The minimum direct gap, ionisation energy and electron affinity listed here for 6 films that contain tin are calculated values. We obtained them with PBE in SIESTA. The crystal structures were relaxed beforehand with a different method, r2SCAN.

```
crystal         crystal structure             film  minimum direct gap (eV)  ionisation energy (eV)  electron affinity (eV)
HfSnO4(010)                P2_1/c            7.2 Å                    2.359                     7.5                     5.2
Cs2SnI6(111)                Fm-3m           13.3 Å                    0.396                     5.4                     5.0
Si3Sn(11-20)                 P3m1  6.0 Å, H-capped                    2.459                     5.1                     3.0
SiSn(010)                    Imm2  7.4 Å, H-capped                    1.089                     4.7                     3.6
SnPbSe2(11-20)               R-3m           17.3 Å                    0.622                     4.3                     3.7
BaSnS2(010)                P2_1/c           12.5 Å                    2.026                     3.6                     1.6
```

The ionisation energy ranges from 3.6 eV for BaSnS2(010) to 7.5 eV for HfSnO4(010). Across the table, a higher ionisation energy tends to go with a larger electron affinity. Compare Si3Sn(11-20) with SnPbSe2(11-20). Although Si3Sn(11-20) has the higher ionisation energy (5.1 eV, against 4.3 eV), its electron affinity of 3.0 eV is smaller than the 3.7 eV of SnPbSe2(11-20).